Crystals of space group I4/mmm: maximum zone-centre phonon frequency without LO shift, density and volume per atom

The table lists maximum zone-centre phonon frequency without LO shift, density and volume per atom for 8 crystals of space group I4/mmm, calculated with PBEsol in VASP.

```
crystal,"max. phonon at Γ, no LO shift (cm⁻¹)",density (g/cm³),volume per atom (Å³)
Hf2NbC3,656.9,11.428,11.77
Cr2Al,393.5,5.944,12.20
SrN2,1566.5,4.322,14.81
Al3W,373.6,7.367,14.92
AgW4,215.1,17.519,15.99
Au3Pd,176.1,17.745,16.31
Li2P2C,1238.1,1.240,23.52
Pb3TeSe2,116.7,8.322,30.17
```

Among these crystals, SrN2 has the highest maximum zone-centre phonon frequency without LO shift, 1566.5 cm⁻¹, and Pb3TeSe2 has the lowest, 116.7 cm⁻¹. In most pairs of crystals, the one with the higher density has the lower maximum zone-centre phonon frequency without LO shift. The comparison of Hf2NbC3 with Al3W runs against the tendency: the density of Hf2NbC3 is higher (11.428 g/cm³ against 7.367 g/cm³), whereas its maximum zone-centre phonon frequency without LO shift is higher (656.9 cm⁻¹ against 373.6 cm⁻¹). Likewise, AgW4 has the higher density when set against Pb3TeSe2, at 17.519 g/cm³ versus 8.322 g/cm³, while its maximum zone-centre phonon frequency without LO shift, at 215.1 cm⁻¹, is higher than the 116.7 cm⁻¹ of Pb3TeSe2.